# Calculated surface energy and mean nearest-neighbour distance for films with (110) faces that contain niobium

The table lists surface energy and mean nearest-neighbour distance for 9 films with (110) faces that contain niobium, calculated with MACE-MPA-0 in MACE.

| crystal | crystal structure | film | surface energy (J/m²) | mean nearest-neighbour distance (Å) |
|---|---|---|---|---|
| NbN(110) | zinc blende | 11.8 Å | 0.8 | 2.02 |
| Ti3NbN4(110) | P4/mmm | 8.6 Å | 1.1 | 2.06 |
| HfTiNbN3(110) | I4mm | 4.4 Å | 1.3 | 2.15 |
| TiNb2CN2(110) | I4mm | 6.6 Å | 1.4 | 2.12 |
| NbAs(110) | I4_1md | 8.5 Å | 1.7 | 2.57 |
| Nb(110) | bcc | 11.7 Å | 2.1 | 2.87 |
| NbAlCo2(110) | P4/mmm | 5.9 Å | 2.1 | 2.50 |
| TaNb3(110) | Fm-3m | 9.3 Å | 2.1 | 2.84 |
| NbW4(110) | I4/mmm | 4.5 Å | 2.9 | 2.62 |

Crystals with a larger mean nearest-neighbour distance mostly have a higher surface energy as well. Counterexample: Nb(110), mean nearest-neighbour distance 2.87 Å, surface energy 2.1 J/m², against NbW4(110), mean nearest-neighbour distance 2.62 Å, surface energy 2.9 J/m². The mean nearest-neighbour distance is larger for Nb(110), the surface energy lower. Averaged over the 4 crystals that contain nitrogen, the surface energy is 1.1 J/m². The remaining entries average 2.2 J/m².